# Maximum zone-centre phonon frequency without LO shift and density of crystals of space group Cmmm

The table lists 12 crystals of space group Cmmm with their maximum zone-centre phonon frequency without LO shift and density. We calculate all values with PET-OMat-S in UPET.

```
crystal      max. phonon at Γ, no LO shift (cm⁻¹)  density (g/cm³)
W3MoO12                                    975.34             6.12
MoTe2O9                                    849.12             4.57
ZrSiO4                                     815.83             4.82
NbCrO4                                     760.55             5.08
Zr2AlInN4                                  534.02             6.68
Al6Co2NiRu3                                359.58             6.97
ZrSi                                       338.52             5.44
MnFe7                                      309.52             8.18
MnFe3Co2                                   301.80             8.30
MnFe2Co3                                   299.80             8.16
Pb4SeS3                                    209.48             7.49
TaRe                                       195.58            18.53
```

The maximum zone-centre phonon frequency without LO shift and the density tend to move in opposite directions. A higher maximum zone-centre phonon frequency without LO shift usually goes with a lower density. ZrSiO4 has a maximum zone-centre phonon frequency without LO shift of 815.83 cm⁻¹ and a density of 4.82 g/cm³. W3MoO12 has a higher maximum zone-centre phonon frequency without LO shift, 975.34 cm⁻¹. Its density, 6.12 g/cm³, is nonetheless higher. This pair goes against the trend. TaRe has the highest density in the table, at 18.53 g/cm³. MoTe2O9 has the lowest, at 4.57 g/cm³.